Below, 8 films with (0001) faces with their ionisation energy, band gap and electron affinity, each value calculated at the r2SCAN level in VASP 6.6.1. Geometries come from an earlier relaxation with PBE.

<table>
<tr><th>crystal</th><th>crystal structure</th><th>film</th><th>ionisation energy (eV)</th><th>band gap (eV)</th><th>electron affinity (eV)</th></tr>
<tr><td>SiGe(0001)</td><td>R-3m</td><td>6.5 Å, H-capped</td><td>5.0</td><td>1.64</td><td>3.35</td></tr>
<tr><td>GeO2(0001)</td><td>P3_121</td><td>5.8 Å</td><td>8.6</td><td>2.50</td><td>6.07</td></tr>
<tr><td>K3P(0001)</td><td>P6_3/mmc</td><td>5.1 Å</td><td>2.0</td><td>0.44</td><td>1.56</td></tr>
<tr><td>Ge(0001)</td><td>P6_3/mmc</td><td>6.7 Å, H-capped</td><td>4.8</td><td>0.87</td><td>3.92</td></tr>
<tr><td>MgO(0001)</td><td>P6_3/mmc</td><td>10.6 Å</td><td>5.8</td><td>3.93</td><td>1.87</td></tr>
<tr><td>Rh2O3(0001)</td><td>R-3c</td><td>7.0 Å</td><td>5.1</td><td>0.53</td><td>4.52</td></tr>
<tr><td>Li2AgP(0001)</td><td>P6_3/mmc</td><td>7.7 Å</td><td>2.1</td><td>0.30</td><td>1.81</td></tr>
<tr><td>Te(0001)</td><td>P3_121</td><td>6.0 Å</td><td>5.8</td><td>0.49</td><td>5.33</td></tr>
</table>

As a rule, electron affinity and ionisation energy go up together here: a larger electron affinity mostly comes with a higher ionisation energy. Compare Ge(0001) with MgO(0001): electron affinity 3.92 eV against 1.87 eV, so Ge(0001) has the larger electron affinity. Its ionisation energy, 4.8 eV, is still lower than the 5.8 eV of MgO(0001).